### Minimum optical phonon frequency and maximum zone-centre phonon frequency without LO shift of crystals that contain arsenic

The table lists the minimum optical phonon frequency and maximum zone-centre phonon frequency without LO shift of 18 crystals that contain arsenic. All values were calculated with PET-MAD-S 1.6 in UPET.

| crystal | min. optical phonon at Γ (cm⁻¹) | max. phonon at Γ, no LO shift (cm⁻¹) |
|---|---|---|
| ScGaAsN (P3m1) | 119 | 526.54 |
| NbWAsC (Pmma) | 92 | 794.17 |
| Al2GaAsN4 (I-42m) | 92 | 660.89 |
| TaMoAs3 (C2/m) | 85 | 303.10 |
| Cu3AsS4 (P-43m) | 84 | 320.74 |
| Ga2AsP (C2) | 80 | 347.97 |
| Ga2AsP (R3m) | 71 | 342.43 |
| Al2GaBiAs2 (I-4m2) | 61 | 345.49 |
| GaBiAsP (Pmm2) | 55 | 291.32 |
| In6AsP5 (Cm) | 52 | 327.28 |
| Ga2InAsP2 (P3m1) | 50 | 356.22 |
| Y2AlAs3 (P-6m2) | 45 | 301.15 |
| In2AsN (P3m1) | 34 | 538.72 |
| Au4AsF (P-43m) | -26 | 344.07 |
| Zn6AsP3 (R-3m) | -37 | 325.90 |
| Ga2BSb2As (I-4m2) | -104 | 386.20 |
| AlB3As2N2 (Cm) | -121 | 905.34 |
| Ga2AsN3 (R3) | -316 | 653.01 |

The highest maximum zone-centre phonon frequency without LO shift belongs to AlB3As2N2 (905.34 cm⁻¹). The lowest maximum zone-centre phonon frequency without LO shift belongs to GaBiAsP (291.32 cm⁻¹). The maximum zone-centre phonon frequency without LO shift does not follow the minimum optical phonon frequency in any clear way in these data. Of the crystals listed, 5 contain nitrogen. On average their maximum zone-centre phonon frequency without LO shift is 656.90 cm⁻¹. The other crystals average 368.16 cm⁻¹. Negative entries in the phonon table mark imaginary frequencies. A structure with an imaginary frequency is not stable in the form given here.